Maximum atomic spin moment, gap between filled and empty levels, change in volume per atom and distance to the site's neighbours of niobium-doped crystals

The following table contains calculated maximum atomic spin moment, gap between filled and empty levels, change in volume per atom and distance to the site's neighbours for 8 niobium-doped crystals. The calculations used r2SCAN+rVV10 as implemented in the unnamed plane-wave code.

```
crystal	crystal structure	defect	max. spin moment of an atom (μB)	gap between filled and empty levels (eV)	change in volume (%)	mean distance to neighbours (Å)
InSe	R3m	Nb-doped, cell of 28 atoms	1.0	0.0	-3.050	2.6748
SiGe	zinc blende	Nb-doped, cell of 54 atoms	0.7	0.0	0.927	2.5210
Sb2Te3	R-3m	Nb-doped, cell of 35 atoms	1.5	0.0	-0.994	2.8771
SiC	P6_3mc	Nb-doped, cell of 32 atoms	0.4	0.0	2.706	2.0486
Cu2ZnSnSe4	I-42m	Nb-doped, cell of 40 atoms	0.7	0.1	-0.602	2.4852
PbTe	rock salt	Nb-doped, cell of 32 atoms	2.4	0.2	-1.709	3.0302
InP	wurtzite	Nb-doped, cell of 36 atoms	1.2	0.5	-0.295	2.4733
ZnGeAs2	I-42d	Nb-doped, cell of 40 atoms	0.6	0.6	0.726	2.4966
```

Among the crystals listed, the distance to the site's neighbours gives no clear indication of the gap between filled and empty levels. Although their distance to the site's neighbours is almost equal, 2.5210 Å for Nb-doped SiGe and 2.4966 Å for Nb-doped ZnGeAs2, the two differ clearly in gap between filled and empty levels: 0.0 eV against 0.6 eV.